**Point defects in crystals that contain germanium: calculated maximum gap near the Fermi level, distance to the site's neighbours and change in volume per atom**

The entries of the following table give the maximum gap near the Fermi level, distance to the site's neighbours and change in volume per atom of 18 point defects in crystals that contain germanium, as computed with r2SCAN in the unnamed code.

\begin{tabular}{lrrrrr}
\hline
crystal & crystal structure & defect & max. gap near the Fermi level (eV) & mean distance to neighbours (Å) & change in volume (\%) \\
\hline
Zr3GeO8 & Cmmm & Cl-doped, cell of 24 atoms & 2.88 & 2.491 & 4.99 \\
Ga4GeO8 & C2/m & 6.25\% S & 2.25 & 2.237 & 5.26 \\
SiGe & P-6m2 & Al-doped, cell of 72 atoms & 0.38 & 2.438 & 0.31 \\
La2MgGeO6 & R-3 & Bi-doped, cell of 70 atoms & 2.27 & 2.150 & 2.99 \\
Si3GeO8 & Cmmm & Nb-doped, cell of 48 atoms & 2.20 & 1.986 & 1.99 \\
GeNi2O4 & spinel & Li-doped, cell of 28 atoms & 1.53 & 2.067 & -1.55 \\
MgGeN2 & R-3m & O-doped, cell of 28 atoms & 2.93 & 2.171 & 2.03 \\
Si7Ge4Sn & Cm & 3.57\% P & 0.32 & 2.389 & -0.22 \\
ScGaSiGeO7 & P1 & Sn-doped, cell of 44 atoms & 4.10 & 1.985 & 2.35 \\
Sc2GeTe2Se2 & Imm2 & 10\% As & 0.43 & 2.693 & 0.27 \\
Sc2Ge2O7 & C2/m & Se-doped, cell of 33 atoms & 3.74 & 2.213 & 2.20 \\
Ge & diamond & Nb-doped, cell of 32 atoms & 0.30 & 2.538 & 1.24 \\
Ge4Te3S & Cm & Sb-doped, cell of 32 atoms & 0.32 & 2.757 & 1.01 \\
GeSnO4 & Cmmm & Sb-doped, cell of 24 atoms & 1.17 & 2.040 & 5.13 \\
ZnGeN2 & Pna2\_1 & Au-doped, cell of 32 atoms & 1.00 & 2.243 & 2.03 \\
Si15Ge & Cm & Al-doped, cell of 48 atoms & 0.43 & 2.458 & 0.54 \\
Mg2GeO4 & spinel & Sn-doped, cell of 56 atoms & 3.86 & 1.956 & 1.55 \\
SiGe2Sn3N8 & Pm & Sb-doped, cell of 42 atoms & 1.20 & 2.036 & 0.85 \\
\hline
\end{tabular}

In these crystals, a larger maximum gap near the Fermi level generally goes along with a smaller distance to the site's neighbours. Comparing Cl-doped Zr3GeO8 with Sb-doped GeSnO4 shows a departure from the tendency: Cl-doped Zr3GeO8 has the larger maximum gap near the Fermi level (2.88 eV versus 1.17 eV) but the larger distance to the site's neighbours (2.491 Å versus 2.040 Å). The distance to the site's neighbours ranges from 1.956 Å for Sn-doped Mg2GeO4 to 2.757 Å for Sb-doped Ge4Te3S. For the 9 crystals that contain oxygen, the distance to the site's neighbours averages 2.125 Å. The remaining entries average 2.414 Å.